A table of crystals of space group P3m1 that contain platinum and their Fermi velocity, density and lattice parameter a

We calculated the Fermi velocity, density and lattice parameter a for 7 crystals of space group P3m1 that contain platinum with PBEsol in SIESTA 5.4.2, and the results are listed below. The mean atomic mass only depends on which atoms are in the formula, so it is not part of the calculated results.

```json
[
  {"crystal": "InAuPtSn", "mean Fermi velocity (×10⁵ m/s)": 8.73, "mean atomic mass (u)": 156.4, "density (g/cm³)": 12.20, "a (Å)": 4.257},
  {"crystal": "PtTeSe", "mean Fermi velocity (×10⁵ m/s)": 5.19, "mean atomic mass (u)": 133.9, "density (g/cm³)": 9.91, "a (Å)": 3.928},
  {"crystal": "FeNiPt2", "mean Fermi velocity (×10⁵ m/s)": 3.55, "mean atomic mass (u)": 126.2, "density (g/cm³)": 15.77, "a (Å)": 2.670},
  {"crystal": "CoNiPt2", "mean Fermi velocity (×10⁵ m/s)": 3.20, "mean atomic mass (u)": 126.9, "density (g/cm³)": 16.11, "a (Å)": 2.666},
  {"crystal": "NiPt2Rh", "mean Fermi velocity (×10⁵ m/s)": 2.90, "mean atomic mass (u)": 137.9, "density (g/cm³)": 16.63, "a (Å)": 2.693},
  {"crystal": "MnCoPt2", "mean Fermi velocity (×10⁵ m/s)": 2.87, "mean atomic mass (u)": 126.0, "density (g/cm³)": 15.29, "a (Å)": 2.719},
  {"crystal": "Ti2AlPt", "mean Fermi velocity (×10⁵ m/s)": 2.57, "mean atomic mass (u)": 79.4, "density (g/cm³)": 8.37, "a (Å)": 2.889}
]
```

Crystals with a higher density mostly have a smaller lattice parameter a. InAuPtSn and Ti2AlPt go against this. With 12.20 g/cm³, InAuPtSn has the higher density (for Ti2AlPt it is 8.37 g/cm³), but the lattice parameter a of InAuPtSn, 4.257 Å, is larger than that of Ti2AlPt, 2.889 Å. We can split the table into two groups: 3 crystals that contain nickel, with a mean density of 16.17 g/cm³, and the rest, with a mean of 11.44 g/cm³.